## Calculated values of change in volume per atom and distance to the site's neighbours for point defects in crystals that contain niobium

This brief records the change in volume per atom and distance to the site's neighbours calculated for 9 point defects in crystals that contain niobium. All values came from PBEsol calculations run in VASP.

```
crystal     crystal structure                                             defect  change in volume (%)  mean distance to neighbours (Å)
NbMo2                   P-3m1                                           11.1% Ta                  0.18                            2.755
TaNbSb2                    P1                                           12.5% Ti                 -0.15                            2.752
TaNbAs2                  Imm2  11.1% Ti, +0.5% biaxial strain in the (001) plane                  0.01                            2.588
Nb4AsP3                    C2                                           16.7% Si                  0.77                            2.588
TiTa2Nb3C6                 Pm                                           8.33% Cl                  4.10                            2.463
TaNbAsP                    Pc                                            12.5% O                 -2.13                            2.442
Ta3NbC2                  P2/m                                              25% B                  1.23                            2.216
Ti3Nb2CN4                C2/m                                           16.7% Hf                  2.29                            2.190
NbSiC2                  P-4m2                          N-doped, cell of 32 atoms                 -1.08                            1.985
```

NbMo2 with 11.1% Ta had the largest distance to the site's neighbours, at 2.755 Å, and N-doped NbSiC2 the smallest, at 1.985 Å. Sorting by the change in volume per atom did not bring the distance to the site's neighbours into any clear order here. For the 4 entries that contain carbon, the mean distance to the site's neighbours came to 2.214 Å. For the others it came to 2.625 Å.